For 7 crystals that contain aluminium, the Fermi velocity and mean nearest-neighbour distance given below were computed with VASP at the TPSS level. Unlike the other columns, the mean atomic mass is determined by the formula alone and not by the calculations.

| crystal | mean Fermi velocity (×10⁵ m/s) | mean nearest-neighbour distance (Å) | mean atomic mass (u) |
|---|---|---|---|
| Al3Ag (Cu3Au type) | 12.858 | 2.86 | 47 |
| AlPt (CsCl type) | 9.474 | 2.66 | 111 |
| LiAl (Fd-3m) | 5.545 | 2.73 | 17 |
| TiAl3 (Cu3Au type) | 5.094 | 2.80 | 32 |
| MnAlNi2 (Heusler) | 4.342 | 2.49 | 50 |
| V2Al (I4/mmm) | 2.770 | 2.56 | 43 |
| AlFe3 (Fm-3m) | 2.598 | 2.47 | 49 |

With some exceptions, the crystals with a higher Fermi velocity also show a larger mean nearest-neighbour distance. One departure from the trend concerns AlPt and TiAl3: the Fermi velocity of AlPt is higher (9.474 ×10⁵ m/s versus 5.094 ×10⁵ m/s), yet its mean nearest-neighbour distance (2.66 Å) is smaller than that of TiAl3 (2.80 Å). Of all entries, Al3Ag shows the highest Fermi velocity, 12.858 ×10⁵ m/s, whereas the Fermi velocity of AlFe3, 2.598 ×10⁵ m/s, is the lowest.